**Comparing crystals of three elements by mean nearest-neighbour distance and Fermi velocity**

For 9 crystals of three elements, the table gives the mean nearest-neighbour distance and Fermi velocity as calculated with revPBE. The calculations were run in SIESTA. The mean atomic mass in the table is not a result of the calculations. It follows directly from the chemical formula.

```
crystal  structure  mean atomic mass (u)  mean nearest-neighbour distance (Å)  mean Fermi velocity (×10⁵ m/s)
Zn2PbBi         Pm                 136.7                               2.8529                             9.4
Ni2AuPb    Heusler                 130.4                               2.7405                             4.7
HfNiSi2     P4/mmm                  73.3                               2.7211                             5.0
ScZn2Ru    Heusler                  69.2                               2.7354                             3.3
TaVC2        P-3m1                  64.0                               2.1915                             3.3
AlCu2Ru      F-43m                  63.8                               2.5796                             4.9
TiTaC2        R-3m                  63.2                               2.2088                             6.6
ZnAl2Pd    Heusler                  56.4                               2.7104                             7.7
Al2NiRh     P4/mmm                  53.9                               2.5481                             4.5
```

As a general tendency, the mean atomic mass and the mean nearest-neighbour distance rise together: crystals whose mean atomic mass is higher usually have a larger mean nearest-neighbour distance. One exception is TaVC2 compared with ZnAl2Pd: its mean atomic mass is higher, 64.0 u against 56.4 u, but its mean nearest-neighbour distance of 2.1915 Å is smaller than the 2.7104 Å of ZnAl2Pd. The two ends of the mean nearest-neighbour distance column are Zn2PbBi, whose value of 2.8529 Å is the largest, and TaVC2, whose value of 2.1915 Å is the smallest.